The table holds 17 crystals that contain silicon. It lists their density and mean nearest-neighbour distance. VASP 6.6.1 was used to compute these with PBEsol. The column for mean atomic mass needs no calculation. It follows directly from the formula.

\begin{tabular}{lrrr}
\hline
crystal & density (g/cm³) & mean atomic mass (u) & mean nearest-neighbour distance (Å) \\
\hline
LaLuRu6Si4 (P6/mmm) & 8.97 & 86 & 2.53 \\
SiGe3 (Cmcm) & 4.58 & 61 & 2.41 \\
Si4Ge5Sn (Cm) & 4.37 & 59 & 2.41 \\
Si5Sn2Pb (P-42m) & 4.76 & 73 & 2.48 \\
Hf2SiN4 (Cc) & 9.14 & 63 & 1.87 \\
Ni5PtSi3 (Amm2) & 9.13 & 64 & 2.29 \\
Hf2SiSnO8 (Imm2) & 7.83 & 53 & 1.91 \\
CoPd3Si2Ge2 (P4mm) & 8.64 & 72 & 2.46 \\
Tl2SiF6 (Fm-3m) & 6.18 & 61 & 2.00 \\
ZrCoNi2Si4 (Pm) & 6.06 & 47 & 2.32 \\
Si3Sn (P-3m1) & 3.62 & 51 & 2.42 \\
ZrWSi (P-62m) & 10.20 & 101 & 2.62 \\
Si7Sn (P-4m2) & 3.03 & 39 & 2.39 \\
ZrHf3Si4 (Pm) & 9.11 & 92 & 2.57 \\
Zn3CdSiSnO8 (R3m) & 6.15 & 42 & 1.90 \\
ScNbSi2O8 (I-4m2) & 4.29 & 27 & 1.70 \\
Ti3SiGe4 (P3m1) & 4.05 & 58 & 2.45 \\
\hline
\end{tabular}

Crystals with a higher mean atomic mass mostly have a larger mean nearest-neighbour distance as well. This is a tendency, not a strict rule. An exception: Hf2SiN4 has a mean atomic mass of 63 u, above the 51 u of Si3Sn. Its mean nearest-neighbour distance, 1.87 Å, is smaller than the 2.42 Å of Si3Sn. The mean atomic mass hardly differs between Hf2SiN4 and Ni5PtSi3. It is 63 u and 64 u. The mean nearest-neighbour distance is clearly different, at 1.87 Å and 2.29 Å.